Scope: 13 point defects in crystals that contain lithium. Quantities: maximum shift of a host atom and defect formation energy. All were calculated with PBE in VASP 6.6.1.

| crystal | crystal structure | defect | max. shift of a host atom (Å) | defect formation energy (eV) |
|---|---|---|---|---|
| Li2Se | Immm | Se vacancy, +0.5% biaxial strain in the (110) plane, cell of 23 atoms | 0.0 | 0.690 |
| Li2NbMn3O8 | C2/m | O vacancy (next to 1 Li and 3 Mn), cell of 27 atoms | 0.7 | 3.081 |
| LiBC5 | Amm2 | N interstitial, cell of 29 atoms | 0.5 | 3.291 |
| LiTi2BiO6 | Pmm2 | O vacancy (next to 2 Ti), cell of 29 atoms | 0.4 | 4.429 |
| LiTaNbAgO6 | C2 | Li interstitial, cell of 31 atoms | 0.2 | -0.662 |
| LiCuO | Cmme | Li-on-Cu antisite, cell of 24 atoms | 0.2 | -1.675 |
| LiMgVO4 | Cmcm | Li vacancy, cell of 27 atoms | 0.1 | 4.962 |
| Li2NbCo3O8 | P6_3mc | Li vacancy (site 1 of 2), cell of 27 atoms | 0.1 | 3.819 |
| LiPF6 | R-3 | F vacancy, +3% biaxial strain in the (0001) plane, cell of 31 atoms | 0.2 | 4.878 |
| LiMgSb | half-Heusler | Li vacancy, cell of 47 atoms | 0.6 | 0.258 |
| LiMgN | Imm2 | H interstitial, −2.4% biaxial strain in the (110) plane, cell of 25 atoms | 0.1 | 1.802 |
| NaLiCu2O4 | P-1 | Cu vacancy (site 1 of 2), cell of 23 atoms | 1.1 | 4.576 |
| LiTiFeO4 | Imm2 | O vacancy (site 3 of 4), cell of 27 atoms | 2.2 | 2.702 |

The Li vacancy in LiMgVO4 has the highest defect formation energy in the table, at 4.962 eV. The Li-on-Cu antisite in LiCuO has the lowest, at -1.675 eV. The defect formation energy does not follow the maximum shift of a host atom in any clear way in this set.

Note on defects: neutral charge, with atoms exchanged with the pure elements.